The table holds calculated mean nearest-neighbour distance and net spin moment per atom for 10 crystals that contain tellurium. The method was PBEsol, and the program was GPAW 26.7.0. Unlike the other values, the mean atomic mass follows directly from the formula.

```
crystal              mean nearest-neighbour distance (Å)  net moment per atom (μB)  mean atomic mass (u)
Rb2MnTe2 (Ibam)                                    3.094                       1.0                  96.2
CrCdTe2 (R3m)                                      2.694                       1.0                 104.9
Mn2Cd2Te3Se (Cm)                                   2.627                       1.2                  99.6
MnCu2SnTe4 (I-42m)                                 2.592                       0.6                 101.4
CdCoTe2 (R3m)                                      2.548                       0.4                 106.6
CdFeTeO (Pmmm)                                     2.544                       0.0                  78.0
Cr3Ag2TeSe6 (P-62m)                                2.476                       0.2                  81.1
Cr3Ag2TeSe5S (P31m)                                2.421                       0.1                  77.2
Cr3Ag2TeSeS5 (P3)                                  2.349                       0.2                  61.5
LaCrTeO6 (P-31c)                                   1.997                       0.3                  46.1
```

As a rule, the mean nearest-neighbour distance is larger in the crystals whose mean atomic mass is higher. The rule is not strict. CdCoTe2 has a higher mean atomic mass than Rb2MnTe2 (106.6 u against 96.2 u). Yet its mean nearest-neighbour distance is smaller: 2.548 Å against 3.094 Å. Of all the crystals, Rb2MnTe2 has the largest mean nearest-neighbour distance. It is 3.094 Å. At the other end stands LaCrTeO6, with 1.997 Å.